**Table of density and volume per atom for crystals that contain hafnium**

Using VASP 6.6.1 with PBE, I obtained density and volume per atom for 9 crystals that contain hafnium. These are listed in the table. The mean atomic mass is not a result of the calculations. It follows directly from the formula.

| crystal | structure | mean atomic mass (u) | density (g/cm³) | volume per atom (Å³) |
|---|---|---|---|---|
| Hf2Br3 | R-3c | 119.3 | 8.51 | 23.3 |
| Hf2SnS2 | P-3m1 | 108.0 | 8.20 | 21.9 |
| Hf3Be | I4/mmm | 136.1 | 11.90 | 19.0 |
| HfPt | CsCl type | 186.8 | 16.81 | 18.4 |
| HfWS5 | P4/mmm | 74.7 | 7.48 | 16.6 |
| HfSiF | P6_3mc | 75.2 | 7.79 | 16.0 |
| HfBe2Si2 | P-3m1 | 50.5 | 5.76 | 14.6 |
| HfSi2B4 | P-62m | 39.7 | 5.57 | 11.8 |
| HfH3F | I4mm | 40.1 | 6.04 | 11.0 |

As a rule, the volume per atom is larger where the mean atomic mass is higher, though not in every case. HfPt and Hf2Br3 are an exception. HfPt has the higher mean atomic mass (186.8 u against 119.3 u). Yet its volume per atom is smaller, at 18.4 Å³ against 23.3 Å³.